Below are the ionisation energy and electron affinity of 6 films that contain cobalt. All values come from r2SCAN calculations run in VASP. Before these calculations, all structures had been relaxed with PBEsol.

```
crystal         crystal structure    film  ionisation energy (eV)  electron affinity (eV)
NaCo2AgO4(010)               C2/m   7.2 Å                     3.9                     3.6
CoAgO2(11-20)                R-3m   8.5 Å                     4.8                     4.3
CoSbS(001)                  P2_13  11.5 Å                     4.9                     4.6
NaCoO2(11-20)                R-3m   8.7 Å                     3.6                     3.1
CoNiCuRu(100)               I-4m2   3.6 Å                     4.8                     4.7
Co2AsI(11-20)               P-6m2   5.4 Å                     5.0                     4.9
```

A higher ionisation energy is, as a rule, accompanied by a larger electron affinity. Compare CoSbS(001) and CoNiCuRu(100): the ionisation energy is 4.9 eV for CoSbS(001) and 4.8 eV for CoNiCuRu(100), while the electron affinity is 4.6 eV and 4.7 eV. So the crystal with the higher ionisation energy here has the smaller electron affinity. Averaged over the 3 crystals that contain oxygen, the ionisation energy is 4.1 eV. For the rest it is 4.9 eV.